Values of Poisson's ratio, longitudinal speed of sound, formation energy and transverse speed of sound calculated for crystals of three elements

Calculations with PBE, carried out in VASP, provided the Poisson's ratio, longitudinal speed of sound, formation energy and transverse speed of sound of the 7 crystals of three elements given in the table.

| crystal | structure | Poisson's ratio | longitudinal speed of sound (km/s) | formation energy (eV/atom) | transverse speed of sound (km/s) |
|---|---|---|---|---|---|
| Ag2SiF6 | Fm-3m | 0.4045 | 2.95 | -2.1834 | 1.2 |
| Cd2SnO4 | Imma | 0.3495 | 5.04 | -1.3209 | 2.4 |
| ZnCd3O4 | Pm-3m | 0.3417 | 5.12 | -1.0182 | 2.5 |
| AlRu4Ge3 | Im-3m | 0.3362 | 5.70 | -0.3503 | 2.8 |
| Ba2SeS3 | P1 | 0.3263 | 3.57 | -1.4334 | 1.8 |
| Cd4Se3S | Pm-3m | 0.3010 | 3.98 | -0.4699 | 2.1 |
| ZnAl2Se4 | spinel | 0.2814 | 4.89 | -0.8023 | 2.7 |

The highest formation energy in the table is found for AlRu4Ge3, at -0.3503 eV/atom, and the lowest for Ag2SiF6, at -2.1834 eV/atom. In general, a higher transverse speed of sound is accompanied by a higher formation energy. An exception to this trend is ZnCd3O4: its transverse speed of sound is higher than that of Cd4Se3S (2.5 km/s vs 2.1 km/s), yet its formation energy is lower (-1.0182 eV/atom vs -0.4699 eV/atom).